Below are effective hole mass and minimum direct gap for 7 crystals that contain aluminium. The values come from r2SCAN+rVV10 calculations run in VASP 6.6.1. All crystals were relaxed with rev-vdW-DF2 first. No calculation went into the mean atomic mass. It is taken from the formula.

| crystal | structure | hole mass (mₑ) | mean atomic mass (u) | minimum direct gap (eV) |
|---|---|---|---|---|
| AlGaBN3 | Cmcm | 0.9 | 24.92 | 2.76 |
| Al2SeS | P-6m2 | 0.6 | 41.25 | 2.70 |
| AlGa2B3N6 | R3 | 1.1 | 23.57 | 2.68 |
| YAlBN3 | Cmcm | 0.9 | 28.12 | 1.94 |
| TaAlPb2O6 | P4/mmm | 0.5 | 71.83 | 1.83 |
| AlInBN3 | Cmcm | 0.9 | 32.44 | 1.56 |
| Al2PN | P-6m2 | 1.3 | 24.74 | 1.28 |

1.3 mₑ for Al2PN is the largest effective hole mass listed. The smallest is 0.5 mₑ, for TaAlPb2O6. Sorting by effective hole mass brings out an inverse trend. A larger effective hole mass generally means a lower mean atomic mass. The tendency does not always hold. For Al2PN, the effective hole mass is larger than for AlGa2B3N6 (1.3 mₑ against 1.1 mₑ), and still its mean atomic mass is higher (24.74 u against 23.57 u).